## Results for crystals of two elements: mean nearest-neighbour distance and elastic constant C44

This table contains mean nearest-neighbour distance and elastic constant C44 of 6 crystals of two elements. The values come from PBEsol+D3(BJ) calculations run in Quantum ESPRESSO 7.5. Mean atomic masses are derived from the formulas, not from the calculations.

| crystal | mean atomic mass (u) | mean nearest-neighbour distance (Å) | C44 (GPa) |
|---|---|---|---|
| BN (zinc blende) | 12 | 1.5564 | 467.75 |
| AlN (zinc blende) | 20 | 1.8855 | 182.52 |
| GaN (zinc blende) | 42 | 1.9376 | 154.33 |
| InN (zinc blende) | 64 | 2.1392 | 80.37 |
| AgBr (rock salt) | 94 | 2.7967 | 5.54 |
| AgI (rock salt) | 117 | 2.9437 | 10.62 |

The highest elastic constant C44 in the table belongs to BN (467.75 GPa), the lowest to AgBr (5.54 GPa). Elastic constant C44 and mean atomic mass tend to move in opposite directions here. Crystals with a higher elastic constant C44 mostly show a lower mean atomic mass. AgI and AgBr do not follow this tendency. AgI has the higher elastic constant C44 (10.62 GPa against 5.54 GPa), but its mean atomic mass is higher (117 u against 94 u). Replacing one element by the next member of its group lowers the elastic constant C44 at each step: BN 467.75 GPa, AlN 182.52 GPa, GaN 154.33 GPa, InN 80.37 GPa.